### Calculated entropy at 298 K and longitudinal speed of sound of crystals of three elements

The table lists entropy at 298 K and longitudinal speed of sound for 12 crystals of three elements. All values were obtained from PBEsol calculations in VASP.

```
crystal            entropy at 298 K (J/(K·mol of atoms))  longitudinal speed of sound (km/s)
ZrAl2B6 (R-3m)                                        14                               9.353
SnSiO4 (I4_1/a)                                       15                               7.136
LiIn2Ir (Heusler)                                     36                               4.078
K8SeS3 (Pm-3m)                                        41                               4.031
Zr3TiN4 (Pm-3m)                                       19                               8.431
VRuN (P4/nmm)                                         22                               7.959
Ga3InAs4 (P-4m2)                                      35                               4.566
ZrHfC2 (P4/mmm)                                       18                               7.043
In2AsP (I-42d)                                        36                               4.374
Mg8Si3Pb (Pm-3m)                                      29                               5.830
Al2SbP (R3m)                                          27                               5.682
Mg8GeSn3 (Pm-3m)                                      33                               4.891
```

Where the longitudinal speed of sound is higher, the entropy at 298 K is usually lower. For Zr3TiN4 and SnSiO4, the trend is reversed: 8.431 km/s against 7.136 km/s in longitudinal speed of sound, but 19 J/(K·mol of atoms) against 15 J/(K·mol of atoms) in entropy at 298 K, so the entropy at 298 K of Zr3TiN4 is higher.